Point defects in crystals that contain sulfur: maximum gap near the Fermi level and defect formation energy

I calculated the maximum gap near the Fermi level and defect formation energy of 13 point defects in crystals that contain sulfur with PBEsol, using Quantum ESPRESSO, and put the results in the table below.

```
crystal     crystal structure                                                      defect  max. gap near the Fermi level (eV)  defect formation energy (eV)
Ag3AsS3                   R3c                                Ag vacancy, cell of 27 atoms                                1.03                         0.200
MgZn2Cd2S5                R3m           Cd-on-Zn antisite (site 1 of 2), cell of 30 atoms                                1.51                         0.269
NaS                     P-62m                            H interstitial, cell of 37 atoms                                0.91                         0.343
AgAsS2                    R-3                          S-on-As antisite, cell of 24 atoms                                0.37                         1.275
Rb2S                     Pnma                            H interstitial, cell of 25 atoms                                1.86                         1.550
Cd4SeS3                  P3m1                            H interstitial, cell of 33 atoms                                0.56                         1.556
ZnCu2GeS4               I-42m                                 S vacancy, cell of 31 atoms                                0.48                         2.159
ZnCd2Te2S                P3m1  Te-on-Cd antisite (next to 3 S and 1 Te), cell of 24 atoms                                0.35                         2.706
Cd3Se2S                    Cm                   S vacancy (site 2 of 2), cell of 23 atoms                                1.10                         2.710
Sc2SO2               P6_3/mmc                            S interstitial, cell of 31 atoms                                0.79                         3.920
MgZn2CdS4                P3m1  Mg-on-S antisite (next to 1 Mg and 3 Zn), cell of 32 atoms                                1.06                         4.488
NbCu3Se2S2               Cmm2                                Nb vacancy, cell of 31 atoms                                0.91                         5.451
BeSO4                     I-4                                Be vacancy, cell of 29 atoms                                6.16                         9.305
```

The defect formation energy tells you little about the maximum gap near the Fermi level in this table. I don't see a consistent pattern. The defects are neutral, and their energies refer to atoms exchanged with the pure elements.